This brief covers 12 crystals of four elements. For each, it gives band gap, effective electron mass, mean nearest-neighbour distance and formation energy. The values come from r2SCAN calculations run in VASP 6.6.1.

```
crystal       structure  band gap (eV)  electron mass (mₑ)  mean nearest-neighbour distance (Å)  formation energy (eV/atom)
HfSi3PbO9         P-6c2           4.09                1.56                                 1.73                      -3.015
K3ScCl4F2        I4/mmm           4.91                2.86                                 2.45                      -2.612
Ba4SnPbO8          Cmmm           2.32                0.48                                 2.24                      -2.455
NaYBr2Cl2           R3m           4.33                1.70                                 2.84                      -2.196
Rb2K2Br2O        I4/mmm           1.31                0.40                                 2.89                      -1.713
Cs4Sn3PbBr12      Im-3m           0.95                0.16                                 3.16                      -1.500
CsCdAs3O6            R3           3.04                0.90                                 1.90                      -1.401
HfZnAl2N4            Pm           2.94                0.33                                 1.92                      -1.350
Zn3Cd3Te4S2          Pm           0.64                0.13                                 2.55                      -0.604
BeAg2SiS4            C2           1.61                0.42                                 2.17                      -0.573
Al2Ga2SbAs3        Pmm2           0.75                0.15                                 2.48                      -0.441
Mg2SiSnAs4          I-4           1.55                0.14                                 2.46                      -0.420
```

At the top of the formation energy range is Mg2SiSnAs4, with -0.420 eV/atom. At the bottom is HfSi3PbO9, with -3.015 eV/atom. The trend is negative. A higher formation energy usually comes with a smaller effective electron mass. Compare BeAg2SiS4 with Cs4Sn3PbBr12. The formation energy of BeAg2SiS4 is higher, at -0.573 eV/atom against -1.500 eV/atom. The effective electron mass of BeAg2SiS4 is larger, at 0.42 mₑ against 0.16 mₑ. This breaks the trend. One more case is CsCdAs3O6 against Rb2K2Br2O. For formation energy, CsCdAs3O6 has -1.401 eV/atom and Rb2K2Br2O has -1.713 eV/atom. For effective electron mass, CsCdAs3O6 has 0.90 mₑ and Rb2K2Br2O has 0.40 mₑ. CsCdAs3O6 thus combines the higher formation energy with the larger effective electron mass. A mean formation energy of -2.323 eV/atom holds for the 3 crystals that contain lead. The remaining ones average -1.257 eV/atom.